For 10 crystals of three elements, the minimum direct gaps given here were obtained from G0W0@PBEsol calculations carried out with VASP 6.6.1. Each structure entered these calculations after a prior relaxation with PBEsol. The mean atomic mass needs no calculation of the crystal and is obtained from the formula alone.

```
crystal                   minimum direct gap (eV)  mean atomic mass (u)
KMgF3 (cubic perovskite)                   11.742                    24
Zn2TeSe (P-4m2)                             1.754                    84
GaCuCl4 (Cmmm)                              1.061                    46
Ca2ZnN2 (I4/mmm)                            1.993                    35
SrCaO4 (I422)                               5.479                    32
Sr2TiO4 (I4/mmm)                            4.127                    41
KZnF3 (cubic perovskite)                    9.165                    32
Hf2SN2 (Immm)                               2.987                    83
NaAgF2 (P4/mmm)                             4.250                    42
Al3GaP4 (P-43m)                             2.166                    34
```

The minimum direct gap and the mean atomic mass tend to move in opposite directions: where the minimum direct gap is larger, the mean atomic mass is mostly lower. This is not without exceptions. NaAgF2, whose minimum direct gap of 4.250 eV is larger than that of Al3GaP4 (2.166 eV), has a mean atomic mass of 42 u, which is higher than the 34 u of Al3GaP4. At one end of the range stands KMgF3, whose minimum direct gap of 11.742 eV is the largest in the table, and at the other end GaCuCl4, with 1.061 eV.